For 8 titanium vacancies, the table gives defect formation energy and density of states near the Fermi level as calculated with r2SCAN in VASP 6.6.1.

```json
[
  {"crystal": "Ti4MoN5", "crystal structure": "C2/m", "defect": "Ti vacancy (site 2 of 2), cell of 29 atoms", "defect formation energy (eV)": 2.62, "DOS within 0.4 eV of the Fermi level (states/eV per atom)": 0.33},
  {"crystal": "ZrHf2TiC2N2", "crystal structure": "P4/mmm", "defect": "Ti vacancy, cell of 31 atoms", "defect formation energy (eV)": 4.15, "DOS within 0.4 eV of the Fermi level (states/eV per atom)": 0.19},
  {"crystal": "Ti5Ru4W", "crystal structure": "P4/mmm", "defect": "Ti vacancy (site 1 of 3), cell of 39 atoms", "defect formation energy (eV)": 4.52, "DOS within 0.4 eV of the Fermi level (states/eV per atom)": 0.57},
  {"crystal": "Ti4Al2WC3", "crystal structure": "R3m", "defect": "Ti vacancy (site 4 of 4), cell of 39 atoms", "defect formation energy (eV)": 5.38, "DOS within 0.4 eV of the Fermi level (states/eV per atom)": 0.37},
  {"crystal": "Zr2HfTi3N6", "crystal structure": "Cm", "defect": "Ti vacancy (site 1 of 3), cell of 35 atoms", "defect formation energy (eV)": 2.59, "DOS within 0.4 eV of the Fermi level (states/eV per atom)": 0.33},
  {"crystal": "Ti10Si3Ge3", "crystal structure": "P-62m", "defect": "Ti vacancy (5-fold site), cell of 31 atoms", "defect formation energy (eV)": 3.30, "DOS within 0.4 eV of the Fermi level (states/eV per atom)": 0.66},
  {"crystal": "Ti5CN4", "crystal structure": "C2/m", "defect": "Ti vacancy (next to 2 C and 4 N), cell of 29 atoms", "defect formation energy (eV)": 4.28, "DOS within 0.4 eV of the Fermi level (states/eV per atom)": 0.29},
  {"crystal": "Ti2CN", "crystal structure": "R-3m", "defect": "Ti vacancy, cell of 27 atoms", "defect formation energy (eV)": 5.67, "DOS within 0.4 eV of the Fermi level (states/eV per atom)": 0.21}
]
```

No clear link between density of states near the Fermi level and defect formation energy appears in these data. The mean density of states near the Fermi level is 0.27 states/eV per atom among the 5 crystals that contain nitrogen and 0.53 states/eV per atom among the rest. The density of states near the Fermi level ranges from 0.19 states/eV per atom for the Ti vacancy in ZrHf2TiC2N2 to 0.66 states/eV per atom for the Ti vacancy in Ti10Si3Ge3.

The defects are neutral, and their energies refer to atoms exchanged with the pure elements.